The entries in the table are the product of resistivity and mean free path, shear modulus and electron–phonon coupling constant of 7 crystals that contain carbon, computed with PBEsol in the unnamed code.

```
crystal   structure  resistivity × mean free path (×10⁻¹⁶ Ω m²)  shear modulus (GPa)  electron–phonon coupling λ
WMoC         Pmn2_1                                         8.2                  174                        0.65
HfTi2CN2      P-3m1                                         9.2                  187                        0.53
Hf2TiC2N       P3m1                                        14.2                  196                        0.33
Hf2TaC3      I4/mmm                                        12.6                  218                        0.44
NbW2CN2        P3m1                                        13.0                  222                        0.51
TiTaC2       P4/mmm                                         9.3                  231                        0.48
Ta2NbC3      I4/mmm                                         8.8                  238                        0.63
```

If the crystals are sorted by shear modulus, their product of resistivity and mean free path shows no clear pattern. If we separate the 3 crystals that contain tantalum from the others, their mean shear modulus is 229 GPa against 195 GPa.